Results for point defects in crystals that contain potassium: change in volume per atom and distance to the site's neighbours

The 10 point defects in crystals that contain potassium in the table below were calculated with PBEsol in VASP, and for each we give the change in volume per atom and distance to the site's neighbours.

```
crystal,crystal structure,defect,change in volume (%),mean distance to neighbours (Å)
K2TaNbO6,P4/mmm,16.7% Cl,13.44,2.282
K2AlF5,P4/mmm,"Hg-doped, cell of 32 atoms",5.49,2.157
K2NbSbO6,Amm2,16.7% N,1.84,2.022
KFe2As2,I4/mmm,"Zn-doped, cell of 25 atoms",1.76,2.462
KTaO3,cubic perovskite,14.3% Ba,1.07,2.814
K4ZnP2,R-3m,"S-doped, cell of 28 atoms",0.65,2.202
KCd4P3,R-3m,"25% Ag, −3% biaxial strain in the (0001) plane",0.64,2.442
KCoO2,P4/nmm,"Sr-doped, cell of 32 atoms",-1.33,2.517
KClO3,R3m,"Ba-doped, cell of 35 atoms",-2.40,2.822
KCu4Se3,P4/mmm,"Hf-doped, cell of 32 atoms",-6.37,2.990
```

On the whole, the change in volume per atom falls as the distance to the site's neighbours rises. Compare K2TaNbO6 with 16.7% Cl and K2NbSbO6 with 16.7% N. K2TaNbO6 with 16.7% Cl has the larger distance to the site's neighbours, 2.282 Å against 2.022 Å, yet the change in volume per atom of K2TaNbO6 with 16.7% Cl, at 13.44 %, is larger than the 1.84 % of K2NbSbO6 with 16.7% N. The distance to the site's neighbours is largest for Hf-doped KCu4Se3 (2.990 Å) and smallest for K2NbSbO6 with 16.7% N (2.022 Å).